Below are 10 crystals that contain zirconium with their Young's modulus and Poisson's ratio. All values were calculated with MACE-MPA-0 using MACE.

<table>
<tr><th>crystal</th><th>structure</th><th>Young's modulus (GPa)</th><th>Poisson's ratio</th></tr>
<tr><td>Zr3HfO8</td><td>C222</td><td>97.72</td><td>0.3958</td></tr>
<tr><td>ZrHf3O8</td><td>I-42d</td><td>117.35</td><td>0.3792</td></tr>
<tr><td>Zr2Ti2SiGe</td><td>P4mm</td><td>137.63</td><td>0.3047</td></tr>
<tr><td>Mg2ZrHfO6</td><td>P4/mmm</td><td>153.04</td><td>0.3565</td></tr>
<tr><td>Ba2ZrPbO6</td><td>Fm-3m</td><td>170.86</td><td>0.2806</td></tr>
<tr><td>Zr5P3C2</td><td>R-3m</td><td>263.30</td><td>0.2315</td></tr>
<tr><td>Zr2HfSiO8</td><td>Cmm2</td><td>263.67</td><td>0.2857</td></tr>
<tr><td>ZrHf2TiN4</td><td>P2/m</td><td>347.99</td><td>0.2807</td></tr>
<tr><td>ZrHf5N6</td><td>P-6m2</td><td>375.80</td><td>0.2622</td></tr>
<tr><td>Zr3Ta5N8</td><td>Amm2</td><td>390.92</td><td>0.2908</td></tr>
</table>

- In most cases, the crystals with a higher Poisson's ratio show a lower Young's modulus.
- Zr3Ta5N8 doesn't follow this tendency: its Poisson's ratio is higher than that of Zr5P3C2 (0.2908 against 0.2315), yet its Young's modulus is higher (390.92 GPa against 263.30 GPa).
- Zr2HfSiO8 and Ba2ZrPbO6 also go against the trend. Zr2HfSiO8 has the higher Poisson's ratio (0.2857 against 0.2806), yet its Young's modulus is higher (263.67 GPa against 170.86 GPa).
- Ba2ZrPbO6 and ZrHf2TiN4 have nearly the same Poisson's ratio (0.2806 and 0.2807), but clearly different values of Young's modulus: 170.86 GPa and 347.99 GPa.

These calculations don't settle whether all of the crystals can be made, and some have so far appeared only on paper.